# Minimum direct gap and lattice parameter a: crystals of space group P-43m that contain nitrogen

Each of the 6 crystals of space group P-43m that contain nitrogen in this table has its minimum direct gap and lattice parameter a given, calculated with rSCAN in VASP.

```
crystal  minimum direct gap (eV)  a (Å)
AlIn3N4                     0.91   4.83
InB3N4                      3.87   4.00
AlB3N4                      4.19   3.82
ScB3N4                      3.96   3.96
ScIn3N4                     1.45   4.96
GaIn3N4                     0.30   4.87
```

The minimum direct gap ranges from 0.30 eV for GaIn3N4 up to 4.19 eV for AlB3N4. Crystals with a larger lattice parameter a mostly have a smaller minimum direct gap. AlIn3N4 and ScIn3N4 are one counterexample. The lattice parameter a of ScIn3N4 (4.96 Å) is larger than that of AlIn3N4 (4.83 Å), but the minimum direct gap of ScIn3N4 (1.45 eV) is larger than that of AlIn3N4 (0.91 eV). The 3 crystals that contain boron have a mean minimum direct gap of 4.01 eV. The others average 0.89 eV.